# Point defects in crystals that contain vanadium: density of states near the Fermi level and maximum atomic spin moment

Below are the density of states near the Fermi level and maximum atomic spin moment of 10 point defects in crystals that contain vanadium. All values come from calculations with PBE in VASP. Structures used here come from an earlier relaxation with PBEsol.

| crystal | crystal structure | defect | DOS within 0.4 eV of the Fermi level (states/eV per atom) | max. spin moment of an atom (μB) |
|---|---|---|---|---|
| ScV4N5 | P4/mmm | N vacancy (4-fold site), cell of 29 atoms | 0.55 | 0.1 |
| V2O3 | R-3c | V vacancy, cell of 39 atoms | 0.54 | 1.4 |
| Ti5VO10 | Amm2 | 10% N | 0.44 | 1.9 |
| Ti2VPt | Heusler | Ag-doped, cell of 32 atoms | 1.00 | 0.9 |
| VGe3 | Pm-3n | 12.5% Hf | 0.66 | 1.6 |
| TiNb2VN4 | P-3m1 | V vacancy, cell of 31 atoms | 0.50 | 0.8 |
| VMnCS | P3m1 | 25% N | 0.68 | 2.3 |
| VO2 | P4_2/mnm | H interstitial, cell of 25 atoms | 0.46 | 1.2 |
| TiVO4 | Cmmm | O vacancy (next to 2 Ti and 1 V), cell of 23 atoms | 0.47 | 1.4 |
| VSiC2 | R3m | Fe-doped, cell of 28 atoms | 0.46 | 2.0 |

Between the density of states near the Fermi level and the maximum atomic spin moment, no clear relation can be seen in these results. The N vacancy in ScV4N5 and the V vacancy in V2O3 have nearly the same density of states near the Fermi level (0.55 states/eV per atom and 0.54 states/eV per atom) but clearly different maximum atomic spin moments: 0.1 μB and 1.4 μB.